We begin with a table of 6 palladium-doped crystals and their change in volume per atom, distance to the site's neighbours and substitution energy. The values come from calculations with PBE, carried out in GPAW.

| crystal | crystal structure | defect | change in volume (%) | mean distance to neighbours (Å) | substitution energy (eV) |
|---|---|---|---|---|---|
| ZrCdCu2 | Heusler | Pd-doped, cell of 32 atoms | 0.714 | 2.8106 | -0.706 |
| Li2AgSn | F-43m | Pd-doped, cell of 32 atoms | -1.192 | 2.7827 | -0.738 |
| MgAlAg2 | Heusler | Pd-doped, cell of 32 atoms | -0.715 | 2.7492 | -1.472 |
| Al5CuWMo | P4/mmm | Pd-doped, cell of 32 atoms | 0.911 | 2.7429 | 0.124 |
| CoGe | P2_13 | Pd-doped, cell of 32 atoms | 1.766 | 2.7203 | 0.035 |
| Cu | fcc | Pd-doped, cell of 27 atoms | 1.266 | 2.6090 | -0.478 |

If we compare the distance to the site's neighbours with the change in volume per atom, we see a general tendency for a larger distance to the site's neighbours to come with a smaller change in volume per atom. Pd-doped ZrCdCu2 and Pd-doped Li2AgSn are one example that goes against this tendency. Pd-doped ZrCdCu2 has the larger distance to the site's neighbours (2.8106 Å against 2.7827 Å), but its change in volume per atom is larger: 0.714 % against -1.192 %.